Films with (001) faces: band gap, electron affinity and ionisation energy

For 10 films with (001) faces, the band gap, electron affinity and ionisation energy were calculated at the HSE06@PBE level in GPAW 26.7.0. The results are tabulated below. Before these calculations, all structures were relaxed with PBEsol.

| crystal | crystal structure | film | band gap (eV) | electron affinity (eV) | ionisation energy (eV) |
|---|---|---|---|---|---|
| C(001) | Ia-3 | 8.9 Å, H-capped | 3.24 | 0.764 | 4.00 |
| Ca3In2As4(001) | Pnnm | 8.7 Å | 0.92 | 3.433 | 4.35 |
| SiGe(001) | C2/c | 8.3 Å, H-capped | 2.07 | 3.241 | 5.31 |
| CaSe(001) | rock salt | 11.8 Å | 3.26 | 2.104 | 5.36 |
| CaMgO4(001) | P2_1/c | 10.3 Å | 4.93 | 1.021 | 5.95 |
| Zr3Hf3Se4O8(001) | – | 8 Å, Se at the surface | 2.64 | 4.326 | 6.96 |
| ZrO2(001) | I4_1/amd | 10.7 Å | 5.15 | 1.994 | 7.15 |
| K4NaCl5(001) | I4/m | 12.3 Å | 6.27 | 1.016 | 7.29 |
| HfGeO4(001) | I4_1/a | 10.5 Å | 5.61 | 3.259 | 8.87 |
| SiO2(001) | P4_12_12 | 5.2 Å | 5.16 | 4.152 | 9.31 |

A higher ionisation energy mostly went together with a larger band gap. The trend did not hold for SiGe(001) compared with C(001). Although SiGe(001) had the higher ionisation energy (5.31 eV versus 4.00 eV), its band gap (2.07 eV) was smaller than that of C(001) (3.24 eV). The mean ionisation energy was 7.65 eV among the 5 crystals that contain oxygen and 5.26 eV among the rest.